Calculated density of states near the Fermi level, volume per atom and density of crystals that contain copper

The table lists the density of states near the Fermi level, volume per atom and density of 11 crystals that contain copper, which we calculate with r2SCAN in GPAW.

\begin{tabular}{lrrrr}
\hline
crystal & structure & DOS within 0.2 eV of the Fermi level (states/eV per atom) & volume per atom (Å³) & density (g/cm³) \\
\hline
Ti2Cu3Ag & P3m1 & 0.8 & 14.391 & 7.582 \\
Cu2AsCl & P3m1 & 0.4 & 17.213 & 5.727 \\
TiNb2CoCu6 & P4mm & 0.8 & 13.207 & 8.473 \\
Ti2CuRu & P4/mmm & 0.9 & 14.398 & 7.507 \\
CuIr & WC type & 1.1 & 13.247 & 16.031 \\
Al5CuPt & Cm & 0.3 & 15.254 & 6.120 \\
Cu2Rh & P-3m1 & 0.8 & 12.576 & 10.123 \\
MgCuBi & half-Heusler & 0.2 & 21.456 & 7.657 \\
TiCu6Mo & Pmm2 & 0.4 & 12.664 & 8.606 \\
TiNbCu6 & Pmm2 & 0.5 & 12.957 & 8.363 \\
Cu3Pt & C2/m & 0.3 & 12.705 & 12.604 \\
\hline
\end{tabular}

The density tends to fall as the volume per atom rises: where the volume per atom is larger, the density is mostly lower. The tendency does not hold for CuIr and TiCu6Mo. Although CuIr has the larger volume per atom of the two, 13.247 Å³ against 12.664 Å³, its density of 16.031 g/cm³ is higher than the 8.606 g/cm³ of TiCu6Mo. CuIr is denser than TiCu6Mo despite its larger volume per atom. The reason is the mean atomic mass, which is 127.88 u for CuIr and 65.64 u for TiCu6Mo. The comparison of MgCuBi with Ti2CuRu gives a further exception. Although MgCuBi has the larger volume per atom, with 21.456 Å³ against 14.398 Å³, its density (7.657 g/cm³) is higher than the value for Ti2CuRu (7.507 g/cm³). Cu2Rh gives the smallest volume per atom we find in this table, 12.576 Å³, while MgCuBi gives the largest volume per atom, 21.456 Å³. TiNb2CoCu6 and CuIr have nearly the same volume per atom (13.207 Å³ and 13.247 Å³), but clearly different values of density: 8.473 g/cm³ and 16.031 g/cm³.